Memo on elastic constant C12 and elastic constant C13 of crystals of space group P3m1

The elastic constant C12 and elastic constant C13 of 10 crystals of space group P3m1 are tabulated below. I obtained them from calculations with PET-OMat-S, carried out in UPET 0.3.1.

| crystal | C12 (GPa) | C13 (GPa) |
|---|---|---|
| Co3IrRu3 | 155.11 | 133.72 |
| ZnCoO2 | 119.55 | 97.20 |
| RuRe | 221.61 | 186.04 |
| Si3GeSn2C4 | 70.30 | 67.36 |
| SiSnP2 | 17.09 | 1.33 |
| SiSnPbC | 38.92 | 38.88 |
| TiNbN2 | 175.28 | 191.86 |
| TiTaCo9W | 137.75 | 105.80 |
| Si5Ge3PbC3 | 53.55 | 54.40 |
| In4SbAs3 | 32.62 | 23.15 |

The data show a positive link between elastic constant C13 and elastic constant C12, although some crystals may not follow it. Not every crystal fits. Compared with RuRe, TiNbN2 has a higher elastic constant C13 (191.86 GPa versus 186.04 GPa) but a lower elastic constant C12 (175.28 GPa versus 221.61 GPa).

Taking only the 4 crystals that contain silicon, I get a mean elastic constant C12 of 44.96 GPa, compared with 140.32 GPa for all other entries. Of all entries, RuRe shows the highest elastic constant C12 (221.61 GPa), while SiSnP2 shows the lowest elastic constant C12 (17.09 GPa).